Films that contain indium: mean nearest-neighbour distance and electron affinity

Below are mean nearest-neighbour distance and electron affinity of 9 films that contain indium. None of the values is measured. They were computed in Quantum ESPRESSO with PBE.

| crystal | crystal structure | film | mean nearest-neighbour distance (Å) | electron affinity (eV) |
|---|---|---|---|---|
| InN(110) | zinc blende | 5.4 Å | 2.106 | 4.5 |
| GaInSb2(11-20) | R3m | 6.8 Å | 2.734 | 4.4 |
| AlInO3(010) | Cc | 6.1 Å | 1.797 | 4.4 |
| GaIn5P6(10-10) | P31m | 6.2 Å | 2.496 | 4.2 |
| InAlN2(100) | Pna2_1 | 5.8 Å | 1.879 | 4.1 |
| ScInO3(100) | C2/m | 5.8 Å | 2.079 | 3.9 |
| In3Sb2P(11-20) | P3m1 | 4.5 Å | 2.678 | 3.7 |
| GaInAsP(010) | Cm | 4.1 Å | 2.411 | 3.6 |
| YScInN3(11-20) | P3m1 | 10.1 Å | 2.180 | 2.7 |

The electron affinity spans from 2.7 eV for YScInN3(11-20) to 4.5 eV for InN(110). No clear trend links the mean nearest-neighbour distance to the electron affinity here.